Computed minimum direct gap and ionisation energy for films with (001) faces that contain oxygen

All entries are calculated values: the minimum direct gap and ionisation energy of 7 films with (001) faces that contain oxygen, computed with HSE06 using Quantum ESPRESSO. All values refer to crystal structures that had been relaxed with r2SCAN in an earlier step.

```
crystal	crystal structure	film	minimum direct gap (eV)	ionisation energy (eV)
BaO(001)	rock salt	8.4 Å	3.039	3.8
ZrTiO4(001)	P2_1	10.2 Å	3.600	4.8
TiO2(001)	Pbcn	9.8 Å	4.037	8.0
LiScO2(001)	P4_12_12	4.9 Å	4.297	5.7
SiO2(001)	rutile	9.4 Å	4.428	7.9
CaMoO4(001)	I4_1/a	11.3 Å	4.787	8.5
CaSO4(001)	Cmcm	10.5 Å	7.806	8.3
```

Ionisation energy and minimum direct gap are positively correlated in this set: crystals whose ionisation energy is higher mostly have a larger minimum direct gap. The trend does not hold for TiO2(001) and LiScO2(001). Although the ionisation energy of TiO2(001), 8.0 eV, is higher than that of LiScO2(001), 5.7 eV, the minimum direct gap of TiO2(001) (4.037 eV) is smaller than that of LiScO2(001) (4.297 eV). No crystal in the table exceeds the ionisation energy of CaMoO4(001) (8.5 eV), and none falls below that of BaO(001) (3.8 eV).